Calculated band gaps of crystals that contain oxygen

I ran GLLB-SC calculations in GPAW for 7 crystals that contain oxygen, and the table below gives the band gaps that came out of them. Before these calculations, the structures were relaxed with r2SCAN. The mean atomic mass follows from the formula of each crystal and is not one of the calculated results.

```
crystal    structure  band gap (eV)  mean atomic mass (u)
CaO        rock salt            7.3                 28.04
Zr3HfO8         Pmm2            7.3                 48.35
ZrHfGe2O8         P2            6.4                 45.25
TaAlO4        I4_1md            5.2                 45.32
HfSnO4          Cmmm            4.9                 60.20
ZrSnO4          Cmmm            4.8                 45.66
BaSrTi2O6       I4mm            3.8                 41.67
```

The band gap and the mean atomic mass do not seem to be connected in any obvious way here.